The minimum direct gaps shown here were obtained from r2SCAN calculations in Quantum ESPRESSO for 13 crystals of space group R3 that contain oxygen. Before these calculations, all structures had been relaxed with PBE. No calculation was needed for the mean atomic mass, as it was obtained from the formula of each crystal.

\begin{tabular}{lrr}
\hline
crystal & minimum direct gap (eV) & mean atomic mass (u) \\
\hline
Li2NbVO6 & 3.092 & 25 \\
NaNb2HO6 & 3.322 & 31 \\
NaLiNb2O6 & 3.699 & 31 \\
LiNbMoO6 & 2.951 & 32 \\
Li2TiWO6 & 3.167 & 34 \\
TaNbH2O6 & 3.265 & 37 \\
Li2TaNbO6 & 3.869 & 38 \\
LiNb2AgO6 & 2.929 & 40 \\
LiNbWO6 & 2.984 & 42 \\
NbVAg2O6 & 1.981 & 46 \\
TaNbCu2O6 & 0.659 & 50 \\
TiAg2WO6 & 2.002 & 54 \\
TaNbAg2O6 & 2.419 & 59 \\
\hline
\end{tabular}

Li2TaNbO6 came out with the largest minimum direct gap, 3.869 eV, and TaNbCu2O6 with the smallest minimum direct gap, 0.659 eV. Crystals with a larger minimum direct gap tended to have a lower mean atomic mass. Li2TaNbO6 and Li2NbVO6 went against this. With 3.869 eV, Li2TaNbO6 had a larger minimum direct gap than Li2NbVO6, which had 3.092 eV. Even so, the mean atomic mass of Li2TaNbO6, 38 u, was higher than that of Li2NbVO6, 25 u. For the 7 crystals that contain lithium, the mean minimum direct gap came to 3.242 eV, compared with 2.275 eV for all the others.